The table gives lattice parameter a, formation energy and band gap for 6 crystals with the antifluorite structure, calculated with r2SCAN+D3(BJ)-ATM in the unnamed code.

```
crystal  a (Å)  formation energy (eV/atom)  band gap (eV)
Ag2Sn    6.440                       0.189           0.00
In2Sn    7.136                       0.062           0.00
Al2Sn    6.610                       0.401           0.00
Mg2Sn    6.728                      -0.262           0.22
K2O      6.324                      -1.224           2.32
Li2O     4.545                      -2.040           5.81
```

The lattice parameter a is largest for In2Sn and smallest for Li2O. A larger band gap tends to go with a smaller lattice parameter a, with some exceptions. An exception is Mg2Sn. Its band gap, 0.22 eV, is larger than that of Ag2Sn, 0.00 eV, but its lattice parameter a, 6.728 Å, is larger than the 6.440 Å of Ag2Sn.